**Films that contain fluorine: calculated electron affinity, band gap and ionisation energy**

I calculated the electron affinity, band gap and ionisation energy of 8 films that contain fluorine with PBE0@PBE in GPAW 26.7.0 and list the results in the table below. For the crystal structures, I relied on a prior relaxation performed with r2SCAN.

```
crystal       crystal structure    film  electron affinity (eV)  band gap (eV)  ionisation energy (eV)
Cs2PtF6(110)              Fm-3m   6.3 Å                   2.748          5.709                    8.46
KHF2(100)                I4/mcm  14.0 Å                   0.677          9.777                   10.45
BeF2(0001)               P3_121   8.7 Å                   1.723         10.232                   11.96
Cs3AlF6(110)              Fm-3m   9.8 Å                   1.181          7.581                    8.76
BaCdAsF(100)             P4/nmm   8.8 Å                   2.050          2.185                    4.24
SrBrF(100)               P4/nmm  10.4 Å                   1.054          6.003                    7.06
ZnF2(110)                rutile  13.6 Å                   4.219          6.452                   10.67
BaClF(100)               P4/nmm   4.3 Å                   1.077          7.512                    8.59
```

A larger band gap mostly goes along with a higher ionisation energy in this set. An exception: Cs3AlF6(110) has a larger band gap than ZnF2(110) (7.581 eV against 6.452 eV), yet its ionisation energy of 8.76 eV is lower than the 10.67 eV of ZnF2(110). The ionisation energy ranges from 4.24 eV for BaCdAsF(100) to 11.96 eV for BeF2(0001).